Table of band gap and electron affinity for films with (11-20) faces

This table collects calculated band gap and electron affinity for 11 films with (11-20) faces. All values come from r2SCAN calculations carried out in the unnamed plane-wave code. All structures used here had first been relaxed with PBEsol.

```
crystal             crystal structure             film  band gap (eV)  electron affinity (eV)
Mn2TeSe(11-20)                    R3m            8.5 Å           0.38                    4.42
In2SbAs(11-20)                    R3m           11.1 Å           0.76                    4.12
Al3Ga2SbAs4(11-20)                R3m            8.1 Å           1.17                    4.12
In2AsP(11-20)                     R3m           10.6 Å           1.21                    4.03
GaIn2As3(11-20)                  P3m1            8.4 Å           1.31                    3.86
SiGeSn2(11-20)                    R3m  6.4 Å, H-capped           1.33                    3.55
AlInAs2(11-20)                    R3m            4.2 Å           2.02                    3.59
ScInO3(11-20)                     R3c            8.1 Å           2.57                    4.26
MgZn2CdS4(11-20)                 P3m1            7.8 Å           2.98                    3.42
ZnS(11-20)                     P6_3mc            9.5 Å           3.16                    3.23
MgCdSeS(11-20)                   P3m1            4.2 Å           3.27                    3.34
```

Of the crystals listed, MgCdSeS(11-20) has the largest band gap, at 3.27 eV, and Mn2TeSe(11-20) the smallest, at 0.38 eV. As a rule, though not without exceptions, the crystals whose electron affinity is larger have the smaller band gap.

The tendency does not hold for ScInO3(11-20) and In2AsP(11-20). With an electron affinity of 4.26 eV, ScInO3(11-20) exceeds In2AsP(11-20) (4.03 eV), while its band gap of 2.57 eV is larger than the 1.21 eV of In2AsP(11-20). A mean band gap of 3.14 eV is found for the 3 crystals that contain sulfur, and one of 1.34 eV for the remainder.